The table below lists band gap, mean nearest-neighbour distance and minimum optical phonon frequency for 9 crystals that contain silicon. All values were calculated at the PBEsol level with Quantum ESPRESSO 7.5.

| crystal | band gap (eV) | mean nearest-neighbour distance (Å) | min. optical phonon at Γ (cm⁻¹) |
|---|---|---|---|
| RuMoSi (half-Heusler) | 0.00 | 2.49 | 230.07 |
| HfNi2Si2 (I4/mmm) | 0.00 | 2.37 | 140.29 |
| Si5Sn (I-4m2) | 0.18 | 2.40 | 80.92 |
| RuSi (P2_13) | 0.24 | 2.38 | 163.24 |
| SiGe (wurtzite) | 0.35 | 2.39 | 66.16 |
| SiPbO3 (cubic perovskite) | 1.61 | 2.01 | 133.78 |
| Ge2SiN4 (spinel) | 1.65 | 1.85 | 143.63 |
| Li2TiSiO5 (P4/nmm) | 3.37 | 1.74 | -34.12 |
| SiO2 (Ama2) | 5.71 | 1.62 | 31.43 |

- The mean nearest-neighbour distance and the band gap broadly move in opposite directions: a larger mean nearest-neighbour distance usually comes with a smaller band gap.
- SiGe and HfNi2Si2 do not follow this tendency. SiGe has the larger mean nearest-neighbour distance (2.39 Å against 2.37 Å), but its band gap (0.35 eV) is larger than that of HfNi2Si2 (0.00 eV).
- The 3 crystals that contain oxygen have a mean band gap of 3.56 eV. For the others the mean is 0.40 eV.

Phonon frequencies are tabulated with imaginary values given a negative sign. Where a negative frequency appears, the structure is not stable in the form considered.